**Films with (10-10) faces: calculated ionisation energy, band gap and electron affinity**

The table below lists the ionisation energy, band gap and electron affinity of 16 films with (10-10) faces. All values were calculated with LDA in CP2K 2026.2. The geometries entering these calculations come from a prior relaxation with PBE.

| crystal | crystal structure | film | ionisation energy (eV) | band gap (eV) | electron affinity (eV) |
|---|---|---|---|---|---|
| TiSiC2(10-10) | P6_3mc | 13.8 Å | 3.6 | 0.297 | 3.260 |
| Al3In3Sb2AsP3(10-10) | P31m | 18.9 Å | 4.6 | 0.354 | 4.245 |
| Sc2InN3(10-10) | P-3m1 | 11.2 Å | 4.1 | 0.362 | 3.767 |
| Na3Sb(10-10) | P6_3/mmc | 4.6 Å | 3.0 | 0.414 | 2.604 |
| Zn3Si2GeN6(10-10) | P31m | 14.0 Å | 5.4 | 0.513 | 4.862 |
| Si(10-10) | P6_3/mmc | 13.3 Å, H-capped | 4.5 | 0.697 | 3.774 |
| BP(10-10) | wurtzite | 8.3 Å | 5.4 | 0.732 | 4.675 |
| PbS(10-10) | P6_3mc | 3.6 Å | 4.6 | 0.767 | 3.875 |
| ZnO(10-10) | wurtzite | 14.2 Å | 6.2 | 0.805 | 5.436 |
| Sc2AlN3(10-10) | P-3m1 | 10.8 Å | 4.3 | 0.890 | 3.397 |
| Mg2Zn3SnSe3S3(10-10) | P31m | 18.1 Å | 4.9 | 1.182 | 3.730 |
| ScInO3(10-10) | P6_3/mmc | 9.0 Å | 6.0 | 1.285 | 4.739 |
| GaN(10-10) | wurtzite | 8.4 Å | 6.0 | 1.464 | 4.569 |
| Mg6Te2SeS3(10-10) | P31m | 6.4 Å | 6.1 | 2.441 | 3.672 |
| MgTe(10-10) | wurtzite | 4.0 Å | 6.1 | 2.732 | 3.362 |
| SiC(10-10) | P6_3mc | 5.4 Å, H-capped | 5.1 | 3.199 | 1.875 |

Looking down the table, one sees that the ionisation energy mostly follows the band gap: crystals with a larger band gap usually have a higher ionisation energy. The trend does not hold for SiC(10-10) and ZnO(10-10). Although SiC(10-10) has the larger band gap of the two (3.199 eV against 0.805 eV), its ionisation energy is lower than that of ZnO(10-10) (5.1 eV against 6.2 eV).